# Computed volume per atom and density for crystals of three elements

For 14 crystals of three elements, the table reports the volume per atom and density as calculated with PBE in VASP. The formula of each crystal fixes its mean atomic mass, so this column is not a calculated result.

| crystal | structure | volume per atom (Å³) | density (g/cm³) | mean atomic mass (u) |
|---|---|---|---|---|
| ScAl3N4 | P1 | 11.5 | 3.295 | 23 |
| Sc2Si3Se | P-3m1 | 20.7 | 3.386 | 42 |
| Sr4HfO | P6/mmm | 33.9 | 4.450 | 91 |
| Ga2PtS4 | P3m1 | 24.3 | 4.523 | 66 |
| Be3Te2Se | Imm2 | 20.8 | 4.795 | 60 |
| NbAl3Pb | Cmmm | 26.1 | 4.851 | 76 |
| MnCuO2 | C2/m | 11.9 | 5.263 | 38 |
| InMoSe3 | P-6m2 | 27.4 | 5.434 | 90 |
| Zn3SnO3 | P-6m2 | 15.4 | 5.571 | 52 |
| ZnRhSe3 | cubic perovskite | 23.8 | 5.666 | 81 |
| AgPdS2 | P4/mmm | 17.1 | 6.759 | 70 |
| Zr2NbN3 | P6/mmm | 13.0 | 6.777 | 53 |
| PdW2Si5 | P4/mmm | 14.1 | 9.059 | 77 |
| PtMo2Te2 | P-3m1 | 22.2 | 9.594 | 128 |

No crystal here exceeds Sr4HfO in volume per atom (33.9 Å³), and none falls below ScAl3N4 (11.5 Å³). As a rule, the mean atomic mass is higher where the volume per atom is larger, with some exceptions. Against the trend, the mean atomic mass of Be3Te2Se is lower than that of PdW2Si5, 60 u against 77 u, although its volume per atom is larger, 20.8 Å³ against 14.1 Å³.